**Calculated mean nearest-neighbour distance, minimum optical phonon frequency and maximum zone-centre phonon frequency without LO shift for crystals that contain nickel**

This memo covers 9 crystals that contain nickel. For each one the table gives mean nearest-neighbour distance, minimum optical phonon frequency and maximum zone-centre phonon frequency without LO shift, as calculated with PET-OMat-S in UPET 0.3.1.

| crystal | structure | mean nearest-neighbour distance (Å) | min. optical phonon at Γ (cm⁻¹) | max. phonon at Γ, no LO shift (cm⁻¹) |
|---|---|---|---|---|
| ZnNiSn8 | C222 | 2.757 | 39 | 175.07 |
| In2Ni | CdI2 type | 2.674 | 56 | 201.35 |
| Ti4NiPt3Si8 | Pm | 2.442 | 58 | 435.77 |
| CoNi2Pt | R3m | 2.506 | 77 | 275.99 |
| Mn6Ni5Pt | P2/m | 2.519 | 78 | 263.25 |
| Y2Ni2BiSb | R3m | 2.748 | 95 | 190.71 |
| NiRuGe2 | Pmn2_1 | 2.425 | 96 | 289.63 |
| Al3NiCu3 | Cm | 2.501 | 103 | 370.70 |
| FeCo4Ni3 | P-4m2 | 2.467 | 157 | 262.49 |

Sorting by mean nearest-neighbour distance mostly sorts by maximum zone-centre phonon frequency without LO shift in reverse: crystals with a larger mean nearest-neighbour distance generally show a lower maximum zone-centre phonon frequency without LO shift. Compare CoNi2Pt with FeCo4Ni3: CoNi2Pt has the larger mean nearest-neighbour distance, 2.506 Å against 2.467 Å, and still its maximum zone-centre phonon frequency without LO shift is higher, 275.99 cm⁻¹ against 262.49 cm⁻¹. The mean nearest-neighbour distance is largest for ZnNiSn8, at 2.757 Å, and smallest for NiRuGe2, at 2.425 Å.